**Density of states near the Fermi level and Fermi velocity of crystals of two elements**

Calculations with PBEsol in Elk were carried out for 16 crystals of two elements, and the resulting density of states near the Fermi level and Fermi velocity are collected in the table. Prior to these calculations, the geometries were relaxed using another method, r2SCAN. The mean atomic mass in the table is not a result of the calculations but follows directly from the formula.

```json
[
  {"crystal": "LiO (zinc blende)", "mean atomic mass (u)": 11.47, "DOS within 0.2 eV of the Fermi level (states/eV per atom)": 1.84, "mean Fermi velocity (×10⁵ m/s)": 1.682},
  {"crystal": "LiO (rock salt)", "mean atomic mass (u)": 11.47, "DOS within 0.2 eV of the Fermi level (states/eV per atom)": 1.22, "mean Fermi velocity (×10⁵ m/s)": 2.554},
  {"crystal": "VC (rock salt)", "mean atomic mass (u)": 31.48, "DOS within 0.2 eV of the Fermi level (states/eV per atom)": 0.56, "mean Fermi velocity (×10⁵ m/s)": 4.709},
  {"crystal": "TiAl2 (I4/mmm)", "mean atomic mass (u)": 33.94, "DOS within 0.2 eV of the Fermi level (states/eV per atom)": 0.52, "mean Fermi velocity (×10⁵ m/s)": 4.465},
  {"crystal": "VS (NiAs type)", "mean atomic mass (u)": 41.50, "DOS within 0.2 eV of the Fermi level (states/eV per atom)": 0.77, "mean Fermi velocity (×10⁵ m/s)": 3.528},
  {"crystal": "YS (rock salt)", "mean atomic mass (u)": 60.48, "DOS within 0.2 eV of the Fermi level (states/eV per atom)": 0.46, "mean Fermi velocity (×10⁵ m/s)": 8.701},
  {"crystal": "Ni3Sn (Fm-3m)", "mean atomic mass (u)": 73.70, "DOS within 0.2 eV of the Fermi level (states/eV per atom)": 0.70, "mean Fermi velocity (×10⁵ m/s)": 4.626},
  {"crystal": "GeAs (rock salt)", "mean atomic mass (u)": 73.78, "DOS within 0.2 eV of the Fermi level (states/eV per atom)": 0.36, "mean Fermi velocity (×10⁵ m/s)": 14.347},
  {"crystal": "YSe (rock salt)", "mean atomic mass (u)": 83.94, "DOS within 0.2 eV of the Fermi level (states/eV per atom)": 0.51, "mean Fermi velocity (×10⁵ m/s)": 8.225},
  {"crystal": "GeSn (NiAs type)", "mean atomic mass (u)": 95.67, "DOS within 0.2 eV of the Fermi level (states/eV per atom)": 0.54, "mean Fermi velocity (×10⁵ m/s)": 9.649},
  {"crystal": "PdRu (P4/nmm)", "mean atomic mass (u)": 103.75, "DOS within 0.2 eV of the Fermi level (states/eV per atom)": 1.04, "mean Fermi velocity (×10⁵ m/s)": 4.538},
  {"crystal": "TaS (NiAs type)", "mean atomic mass (u)": 106.50, "DOS within 0.2 eV of the Fermi level (states/eV per atom)": 0.61, "mean Fermi velocity (×10⁵ m/s)": 6.092},
  {"crystal": "NbTe (NiAs type)", "mean atomic mass (u)": 110.25, "DOS within 0.2 eV of the Fermi level (states/eV per atom)": 0.50, "mean Fermi velocity (×10⁵ m/s)": 3.915},
  {"crystal": "SnSb (P6/mmm)", "mean atomic mass (u)": 120.23, "DOS within 0.2 eV of the Fermi level (states/eV per atom)": 0.52, "mean Fermi velocity (×10⁵ m/s)": 13.381},
  {"crystal": "TaAs (P6_3/mmc)", "mean atomic mass (u)": 127.94, "DOS within 0.2 eV of the Fermi level (states/eV per atom)": 0.54, "mean Fermi velocity (×10⁵ m/s)": 4.810},
  {"crystal": "RuW (Imma)", "mean atomic mass (u)": 142.45, "DOS within 0.2 eV of the Fermi level (states/eV per atom)": 1.08, "mean Fermi velocity (×10⁵ m/s)": 3.170}
]
```

Where a crystal has a higher density of states near the Fermi level than another, its Fermi velocity is in most cases lower. Exceptions exist, such as TaS compared with NbTe. The density of states near the Fermi level of TaS (0.61 states/eV per atom) is higher than that of NbTe (0.50 states/eV per atom), but its Fermi velocity (6.092 ×10⁵ m/s) is higher than 3.915 ×10⁵ m/s. The lowest density of states near the Fermi level is obtained for GeAs (0.36 states/eV per atom) and the highest density of states near the Fermi level for LiO (zinc blende) (1.84 states/eV per atom). Although the density of states near the Fermi level is nearly equal for YSe (0.51 states/eV per atom) and SnSb (0.52 states/eV per atom), their Fermi velocity differs clearly: 8.225 ×10⁵ m/s against 13.381 ×10⁵ m/s.